Calculated mean nearest-neighbour distance and density for crystals that contain aluminium

The following table gives the mean nearest-neighbour distance and density for 10 crystals that contain aluminium. The values are results of PBE calculations run in CP2K. The column for mean atomic mass requires no calculation, since it is determined by the chemical formula.

| crystal | structure | mean nearest-neighbour distance (Å) | mean atomic mass (u) | density (g/cm³) |
|---|---|---|---|---|
| AlRu2Ge | P4/mmm | 2.615 | 75.44 | 9.10 |
| Al3BiO6 | R3 | 1.941 | 38.59 | 6.17 |
| NbAl | P4/mmm | 2.821 | 59.94 | 5.92 |
| AlIn5P2N4 | Cm | 2.179 | 59.92 | 5.49 |
| AlGa7As6P2 | R3 | 2.423 | 64.16 | 4.99 |
| ZrAl2 | P6/mmm | 2.709 | 48.40 | 4.41 |
| MgZnAl4Se8 | F-43m | 2.553 | 59.24 | 4.36 |
| Al2SbP | P4/mmm | 2.728 | 51.67 | 4.19 |
| Al3Ni | R-3m | 2.552 | 34.91 | 3.98 |
| YAl2N3 | Cm | 1.957 | 30.82 | 3.92 |

The density ranges from 3.92 g/cm³ for YAl2N3 to 9.10 g/cm³ for AlRu2Ge. The mean atomic mass and the density show a broad tendency to go together. Crystals with a higher mean atomic mass mostly also have a higher density.

Against this tendency, AlGa7As6P2 has a higher mean atomic mass than Al3BiO6 (64.16 u and 38.59 u) but a lower density (4.99 g/cm³ and 6.17 g/cm³). The lower density of AlGa7As6P2, despite its heavier atoms, is explained by the space they occupy. The volume per atom is 21.4 Å³, compared with 10.4 Å³ for Al3BiO6, and this more than offsets the difference in mass.